# Calculated density of states near the Fermi level, defect formation energy and maximum shift of a host atom of hydrogen interstitials

The table lists the density of states near the Fermi level, defect formation energy and maximum shift of a host atom of 10 hydrogen interstitials, calculated with r2SCAN in the unnamed code.

| crystal | crystal structure | defect | DOS within 0.4 eV of the Fermi level (states/eV per atom) | defect formation energy (eV) | max. shift of a host atom (Å) |
|---|---|---|---|---|---|
| ZrTa2C3 | P-3m1 | H interstitial, cell of 25 atoms | 0.28 | 1.63 | 0.08 |
| WB4 | Immm | H interstitial, cell of 41 atoms | 0.10 | 1.59 | 0.11 |
| TiTaSi4 | Amm2 | H interstitial, cell of 31 atoms | 0.39 | 1.45 | 0.16 |
| WGe2 | I4/mmm | H interstitial, cell of 49 atoms | 0.22 | 1.28 | 0.17 |
| W2B | I4/mcm | H interstitial, −2% biaxial strain in the (001) plane, cell of 25 atoms | 0.48 | 0.91 | 0.05 |
| Si3C | Imm2 | H interstitial, cell of 41 atoms | 0.07 | 0.90 | 0.06 |
| Tl2Pt | I4/mcm | H interstitial, cell of 25 atoms | 0.40 | 0.42 | 0.28 |
| TiNbAl6 | C2/m | H interstitial, cell of 25 atoms | 0.24 | 0.21 | 0.07 |
| Ni | R-3m | H interstitial, cell of 28 atoms | 1.16 | 0.20 | 0.03 |
| AlSi2O6 | C222 | H interstitial, cell of 37 atoms | 0.51 | -1.59 | 0.36 |

Maximum shift of a host atom and density of states near the Fermi level do not appear to be related in any clear way here. The maximum shift of a host atom ranges from 0.03 Å for the H interstitial in Ni to 0.36 Å for the H interstitial in AlSi2O6. All defects considered are neutral. Their energies are given for exchange of atoms with the pure elements.